The table lists the band gap, ionisation energy and electron affinity of 6 sheets that contain iodine, as calculated at the r2SCAN level with VASP. Prior to these calculations, the structures were relaxed with PBE+D3(BJ).

| crystal | form | band gap (eV) | ionisation energy (eV) | electron affinity (eV) |
|---|---|---|---|---|
| InAgI4 | 2 layers | 0.85 | 5.800 | 4.954 |
| HfIN | 2 layers | 1.22 | 5.237 | 4.019 |
| MgIBr | single layer | 4.31 | 6.462 | 2.157 |
| AsI3 | 4 layers | 2.22 | 6.287 | 4.067 |
| MnPbI2Cl2 | 2 layers | 2.90 | 6.435 | 3.537 |
| CdI2 | turned 180°, I over a deeper I | 2.75 | 6.578 | 3.826 |

Among the crystals listed, the band gap is largest for MgIBr, at 4.31 eV, and smallest for InAgI4, at 0.85 eV. Crystals with a larger band gap tend to have a smaller electron affinity. AsI3 goes against this: its band gap is larger than that of HfIN (2.22 eV against 1.22 eV), yet its electron affinity is larger (4.067 eV against 4.019 eV).